**Calculated density, elastic constant C11 and volume per atom of crystals of two elements**

The following table collects density, elastic constant C11 and volume per atom for 17 crystals of two elements. These are calculated values, obtained with SevenNet-0+D3(BJ) using SevenNet.

| crystal | density (g/cm³) | C11 (GPa) | volume per atom (Å³) |
|---|---|---|---|
| KI (rock salt) | 3.2 | 28.05 | 43.24 |
| KBr (rock salt) | 2.8 | 40.87 | 35.14 |
| MgI2 (CdI2 type) | 4.6 | 41.09 | 33.60 |
| MgTe (wurtzite) | 3.8 | 44.71 | 33.02 |
| InTe (R3m) | 5.7 | 44.77 | 35.38 |
| KCl (rock salt) | 2.0 | 49.35 | 30.78 |
| Bi2Te3 (R3m) | 7.9 | 49.72 | 33.75 |
| CdCl2 (CdI2 type) | 4.0 | 49.76 | 25.66 |
| CdTe (wurtzite) | 5.7 | 49.99 | 34.80 |
| Cu2Se (Pn-3m) | 4.9 | 50.70 | 23.30 |
| Cu2S (Pn-3m) | 4.6 | 61.36 | 19.17 |
| Sb2Te3 (R-3m) | 6.6 | 62.70 | 31.35 |
| MgCl2 (CdI2 type) | 2.3 | 65.67 | 22.50 |
| Sn3N4 (I-43d) | 6.5 | 102.17 | 15.09 |
| MgO (zinc blende) | 2.8 | 153.31 | 12.00 |
| GaN (wurtzite) | 6.0 | 317.21 | 11.52 |
| BeO (zinc blende) | 3.0 | 351.80 | 6.83 |

Crystals with a larger volume per atom tend to have a lower elastic constant C11. CdTe and MgTe are one example that goes against this tendency. CdTe has the larger volume per atom (34.80 Å³ against 33.02 Å³), but its elastic constant C11 is higher: 49.99 GPa against 44.71 GPa. The series KCl 49.35 GPa, KBr 40.87 GPa, KI 28.05 GPa differs in a single element, taken further down the same group each time. Along it the elastic constant C11 drops at every step.